This memo reports the mean nearest-neighbour distance and density of states near the Fermi level of 9 films with (11-20) faces. All values were calculated with r2SCAN using the unnamed code.

| crystal | crystal structure | film | mean nearest-neighbour distance (Å) | DOS within 0.2 eV of the Fermi level (states/eV per atom) |
|---|---|---|---|---|
| HfCu2P2(11-20) | P-3m1 | 9.4 Å | 2.35 | 0.152 |
| ZnBe6Ni(11-20) | R-3m | 7.3 Å | 2.19 | 0.255 |
| Al6NiCuPt2(11-20) | P3m1 | 8.3 Å | 2.46 | 0.326 |
| Hf2Ti2C3N(11-20) | R-3m | 4.7 Å | 2.14 | 0.352 |
| ZrTiC2(11-20) | R-3m | 8.0 Å | 2.15 | 0.372 |
| HfTiNbN3(11-20) | P3m1 | 9.3 Å | 2.07 | 0.446 |
| TaGe2(11-20) | P6_222 | 6.6 Å | 2.62 | 0.451 |
| PdTe(11-20) | NiAs type | 12.5 Å | 2.73 | 0.458 |
| VMoN2(11-20) | P-6m2 | 7.0 Å | 2.02 | 0.531 |

The mean nearest-neighbour distance ranges from 2.02 Å for VMoN2(11-20) to 2.73 Å for PdTe(11-20). From these data, no systematic connection between density of states near the Fermi level and mean nearest-neighbour distance can be identified. A close match in density of states near the Fermi level does not imply a close match in mean nearest-neighbour distance. The density of states near the Fermi level of HfTiNbN3(11-20) is 0.446 states/eV per atom and that of TaGe2(11-20) is 0.451 states/eV per atom, while the corresponding mean nearest-neighbour distances are 2.07 Å and 2.62 Å.